The table below lists mean nearest-neighbour distance and surface energy for 15 films that contain tungsten, all calculated with EAM in LAMMPS 22 Jul 2025.

```
crystal       crystal structure    film  mean nearest-neighbour distance (Å)  surface energy (J/m²)
WMo4(010)                  Fmmm   4.4 Å                               2.6886                   2.24
TiW7(010)                  Cmmm   6.7 Å                               2.7321                   2.40
Ta2W3(010)                 Fmmm   4.6 Å                               2.7232                   2.29
TaW2Mo2(100)               C2/m   6.5 Å                               2.6876                   2.92
TaWMo2(110)             Heusler   4.5 Å                               2.6893                   2.27
Ta2WMo2(010)               Fmmm   9.1 Å                               2.7408                   2.18
Ta2WMo3(010)               Amm2   4.6 Å                               2.7045                   2.19
TaAgW3(010)                  Cm   6.8 Å                               2.7146                   1.91
TiW(100)                 P2_1/m   8.2 Å                               2.7211                   2.29
WMo(001)                   Imma   9.0 Å                               2.7102                   2.40
AgW2(010)                  Fmmm   6.6 Å                               2.7319                   1.86
W5Mo(100)                  C2/m  18.9 Å                               2.7316                   3.08
TaW2Mo(010)                Cmm2   4.5 Å                               2.7070                   2.32
TaW(010)                   Cmm2   4.6 Å                               2.7275                   2.24
W4Mo(100)                  C2/m  19.3 Å                               2.7100                   3.10
```

We see no clear connection between surface energy and mean nearest-neighbour distance for these crystals. The mean nearest-neighbour distance of Ta2WMo2(010) is largest in the table at 2.7408 Å, while that of TaW2Mo2(100) is smallest at 2.6876 Å.